**Calculated lattice parameter a and density, crystals of space group P6/mmm that contain carbon**

This table holds lattice parameter a and density of 8 crystals of space group P6/mmm that contain carbon. None of it is measured. I calculated everything with PET-OMAD-S in UPET. The mean atomic mass is not computed. I derived it from the formula.

<table>
<tr><th>crystal</th><th>mean atomic mass (u)</th><th>a (Å)</th><th>density (g/cm³)</th></tr>
<tr><td>TaC2</td><td>68</td><td>3.2034</td><td>12.83</td></tr>
<tr><td>AuC6</td><td>38</td><td>4.2621</td><td>5.11</td></tr>
<tr><td>CuC6</td><td>19</td><td>4.3258</td><td>3.76</td></tr>
<tr><td>AgC6</td><td>26</td><td>4.2599</td><td>3.28</td></tr>
<tr><td>CdAgC12</td><td>26</td><td>4.2609</td><td>3.00</td></tr>
<tr><td>LiCdC12</td><td>19</td><td>4.2811</td><td>2.50</td></tr>
<tr><td>NaCdC12</td><td>20</td><td>4.2827</td><td>2.47</td></tr>
<tr><td>LiC6</td><td>11</td><td>4.3126</td><td>2.22</td></tr>
</table>

The lattice parameter a ranges from 3.2034 Å for TaC2 to 4.3258 Å for CuC6. The mean atomic mass and the lattice parameter a tend to move in opposite directions here. AuC6 and AgC6 go against this. AuC6 has the higher mean atomic mass (38 u against 26 u), yet its lattice parameter a is larger: 4.2621 Å against 4.2599 Å. The group series CuC6 4.3258 Å, AgC6 4.2599 Å, AuC6 4.2621 Å shows no monotonic change in the lattice parameter a.